### Shear modulus, transverse speed of sound and mean nearest-neighbour distance of crystals that contain cobalt

For this table we took 7 crystals that contain cobalt and ran EAM calculations in LAMMPS 22 Jul 2025 to get their shear modulus, transverse speed of sound and mean nearest-neighbour distance.

```
crystal	structure	shear modulus (GPa)	transverse speed of sound (km/s)	mean nearest-neighbour distance (Å)
Fe4Co3Ni	Im-3m	61	2.712	2.46
Fe2Co3Pt	P-3m1	80	2.615	2.42
Fe2Co3Ni6Pt	Pm	66	2.522	2.48
Fe2Co2Ni3Pd	Pmm2	54	2.453	2.52
CoCu5	C2/m	53	2.436	2.54
Fe5CoNi4	C2/m	50	2.436	2.51
Co2Ag3	R-3m	49	2.231	2.71
```

The highest shear modulus in the table belonged to Fe2Co3Pt (80 GPa), and the lowest shear modulus belonged to Co2Ag3 (49 GPa). On the whole, transverse speed of sound and shear modulus moved together here. Where the transverse speed of sound was higher, the shear modulus was mostly higher. Fe4Co3Ni and Fe2Co3Pt were among the cases that broke the trend. With 2.712 km/s, Fe4Co3Ni had a transverse speed of sound that was higher than the 2.615 km/s of Fe2Co3Pt, and still its shear modulus of 61 GPa was lower than the 80 GPa of Fe2Co3Pt.